Calculations with PBEsol in Quantum ESPRESSO gave the work function, mean nearest-neighbour distance, density of states near the Fermi level and surface energy listed here for 6 films that contain titanium.

```
crystal             crystal structure   film  work function (eV)  mean nearest-neighbour distance (Å)  DOS within 0.2 eV of the Fermi level (states/eV per atom)  surface energy (J/m²)
Ti2Co2NiSi4(11-20)               P3m1  7.5 Å                4.35                               2.2994                                                      0.720                   2.00
Hf5TiC6(100)                     C2/m  4.8 Å                3.66                               2.2201                                                      0.446                   3.95
Hf2TiN3(001)                     Immm  4.7 Å                3.69                               2.1429                                                      0.735                   3.21
ZrTiNbN3(010)                    Imm2  4.4 Å                2.80                               2.1403                                                      0.510                   1.50
TiN(10-10)                  NiAs type  7.6 Å                3.28                               2.0485                                                      0.396                   2.48
Zr2Ti2CN3(11-20)                  R3m  6.3 Å                3.20                               2.0319                                                      0.423                   3.01
```

The mean nearest-neighbour distance and the work function tend to rise together: a larger mean nearest-neighbour distance usually goes with a larger work function. Hf5TiC6(100) and Hf2TiN3(001) go against this tendency. The mean nearest-neighbour distance of Hf5TiC6(100) is larger (2.2201 Å against 2.1429 Å), yet its work function is smaller: 3.66 eV against 3.69 eV. At 2.2994 Å, the mean nearest-neighbour distance of Ti2Co2NiSi4(11-20) is the largest in the table. The smallest is that of Zr2Ti2CN3(11-20), at 2.0319 Å. Although their mean nearest-neighbour distances are close (2.1429 Å for Hf2TiN3(001), 2.1403 Å for ZrTiNbN3(010)), the work function of Hf2TiN3(001) is 3.69 eV and that of ZrTiNbN3(010) is 2.80 eV.